Films with (110) faces that contain calcium: surface energy and mean nearest-neighbour distance

Calculations with PET-OMat-S, run in UPET, supply the surface energy and mean nearest-neighbour distance of the 13 films with (110) faces that contain calcium in the table.

\begin{tabular}{lrrrr}
\hline
crystal & crystal structure & film & surface energy (J/m²) & mean nearest-neighbour distance (Å) \\
\hline
SrCa(110) & P4/mmm & 11.5 Å & 0.33 & 3.9938 \\
Ca(110) & fcc & 13.5 Å & 0.47 & 3.8466 \\
Ca2LiMg(110) & Heusler & 8.4 Å & 0.43 & 3.3544 \\
CaTe(110) & rock salt & 8.9 Å & 0.57 & 3.0831 \\
CaMgGe(110) & half-Heusler & 9.6 Å & 0.66 & 2.8399 \\
SrCaN(110) & P2/m & 12.6 Å & 0.37 & 2.4230 \\
Ca2AuN(110) & Cmcm & 3.4 Å & 0.73 & 2.3393 \\
Ba2CaOsO6(110) & Fm-3m & 6.0 Å & 0.88 & 2.1231 \\
Ca2ZnN2(110) & I4/mmm & 10.0 Å & 0.56 & 2.0619 \\
CaGa2C2(110) & P2/m & 10.2 Å & -0.12 & 2.0311 \\
Ca3BN3(110) & P4/mmm & 12.6 Å & 0.57 & 1.8954 \\
CaB6(110) & Pm-3m & 14.7 Å & 2.79 & 1.8611 \\
CaCrO4(110) & I4\_1/amd & 5.2 Å & 0.40 & 1.7679 \\
\hline
\end{tabular}

In this set, the surface energy does not follow the mean nearest-neighbour distance in any recognizable way. At the top of the range in mean nearest-neighbour distance stands SrCa(110) with 3.9938 Å. At the bottom stands CaCrO4(110) with 1.7679 Å.